Calculated minimum direct gap, mean nearest-neighbour distance and formation energy: crystals of four elements

The minimum direct gap, mean nearest-neighbour distance and formation energy in the following table are calculated values. They were obtained with PBE in VASP for 15 crystals of four elements.

```
crystal             minimum direct gap (eV)  mean nearest-neighbour distance (Å)  formation energy (eV/atom)
CsRbMg2F6 (P-6m2)                       6.4                               2.2389                      -3.209
SrCaTi2O6 (P4mm)                        2.5                               2.0309                      -3.136
BaHfAl2O6 (P4/mmm)                      2.5                               2.0083                      -2.859
BaTi2PbO6 (I4mm)                        2.1                               2.0252                      -2.719
LaYGa2O6 (R32)                          3.5                               2.0607                      -2.654
Sr2ZrPbO6 (Pmm2)                        1.2                               2.1873                      -2.447
HfTiSn2O6 (Fm-3m)                       1.8                               2.1554                      -2.325
YScAlN3 (Imm2)                          1.2                               2.1685                      -1.416
MgGa2N2F2 (F-43m)                       0.2                               2.0011                      -1.128
KLiHfN2 (P-4m2)                         2.6                               2.2461                      -0.922
LiGaIr4O8 (F-43m)                       0.3                               2.0380                      -0.780
ZnAlInS4 (R3m)                          1.4                               2.4074                      -0.732
ZnPb5Se2S4 (C2/m)                       1.2                               2.6987                      -0.502
MgZn5Cd2Te8 (P3m1)                      0.8                               2.7146                      -0.493
Ge2Sn2Te3Se (Cm)                        0.5                               2.8525                      -0.214
```

Of all crystals in the table, Ge2Sn2Te3Se has the highest formation energy (-0.214 eV/atom), and CsRbMg2F6 has the lowest formation energy (-3.209 eV/atom). The formation energy and the minimum direct gap tend to move in opposite directions in this table, although not every pair of crystals follows the pattern.

KLiHfN2 and Sr2ZrPbO6 go against this tendency. The formation energy is -0.922 eV/atom for KLiHfN2 and -2.447 eV/atom for Sr2ZrPbO6, so it is higher for KLiHfN2, but the minimum direct gap of KLiHfN2 is larger: 2.6 eV compared with 1.2 eV. On average, the formation energy is -0.576 eV/atom for the 3 crystals that contain zinc. For the remaining crystals it is -1.984 eV/atom.